## Table of density of states near the Fermi level and surface energy for a set of films that contain niobium

The table below lists the density of states near the Fermi level and surface energy of 17 films that contain niobium, as calculated with PBEsol in VASP.

| crystal | crystal structure | film | DOS within 0.2 eV of the Fermi level (states/eV per atom) | surface energy (J/m²) |
|---|---|---|---|---|
| NbPt2(010) | Immm | 5.9 Å | 1.12 | 3.08 |
| NbMo2(010) | Fmmm | 6.8 Å | 1.05 | 2.99 |
| TiNb4AlC2(11-20) | P-6m2 | 6.1 Å | 0.92 | 2.81 |
| NbMo(010) | Cmmm | 11.4 Å | 0.83 | 2.72 |
| Hf2NbN3(001) | Immm | 4.7 Å | 0.66 | 3.02 |
| TiNbAlC(10-10) | P-3m1 | 8.0 Å | 0.65 | 2.94 |
| NbVC2(11-20) | P-6m2 | 9.1 Å | 0.65 | 3.19 |
| TiNbN2(11-20) | P-6m2 | 7.3 Å | 0.54 | 2.87 |
| NbMoAs2(11-20) | P-6m2 | 6.3 Å | 0.54 | 1.21 |
| NbWSi2Ge2(010) | Cm | 9.8 Å | 0.51 | 2.49 |
| Nb3CN2(001) | Immm | 14.1 Å | 0.47 | 2.12 |
| ZrTiNbN3(11-20) | P3m1 | 9.3 Å | 0.45 | 2.62 |
| Nb2VWO8(010) | Cmm2 | 10.2 Å | 0.42 | 1.04 |
| TiTaNbC3(110) | I4mm | 4.4 Å | 0.40 | 1.98 |
| TaNb2CN2(010) | Imm2 | 4.4 Å | 0.38 | 1.50 |
| HfNbC2(110) | P4/mmm | 4.5 Å | 0.32 | 1.95 |
| Hf4NbC5(110) | I4/mmm | 4.6 Å | 0.25 | 2.06 |

At the upper end of the range, NbVC2(11-20) reaches a surface energy of 3.19 J/m². At the lower end stands Nb2VWO8(010), with 1.04 J/m². Crystals with a higher density of states near the Fermi level tend to have a higher surface energy as well, although the relation is not strict.

NbMoAs2(11-20) and Hf4NbC5(110) form an exception: the higher density of states near the Fermi level belongs to NbMoAs2(11-20) (0.54 states/eV per atom, compared with 0.25 states/eV per atom), whereas its surface energy (1.21 J/m²) is lower than that of Hf4NbC5(110) (2.06 J/m²). A similar departure is observed when TiNb4AlC2(11-20) is compared with NbVC2(11-20). The density of states near the Fermi level is higher for TiNb4AlC2(11-20) (0.92 states/eV per atom) than for NbVC2(11-20) (0.65 states/eV per atom), whereas the surface energy of TiNb4AlC2(11-20) (2.81 J/m²) is lower than that of NbVC2(11-20) (3.19 J/m²).